**Computed electron–phonon coupling constant and lattice parameter c for crystals with the hcp structure**

For 15 crystals with the hcp structure, the table gives the electron–phonon coupling constant and lattice parameter c. The calculations used PBEsol as implemented in ABINIT.

```
crystal  electron–phonon coupling λ   c (Å)
Ba                            0.372  7.1023
Na                            0.181  6.0968
Y                             0.634  5.5985
Lu                            0.554  5.3516
Zr                            0.718  5.1251
Mg                            0.246  5.1108
Sc                            0.497  5.0801
Hf                            0.422  5.0007
Li                            0.364  4.9901
Al                            0.464  4.7158
Ag                            0.154  4.6843
Ti                            0.599  4.6000
Re                            0.662  4.4496
Rh                            0.471  4.3298
Os                            0.401  4.3084
```

The electron–phonon coupling constant shows no clear trend with the lattice parameter c.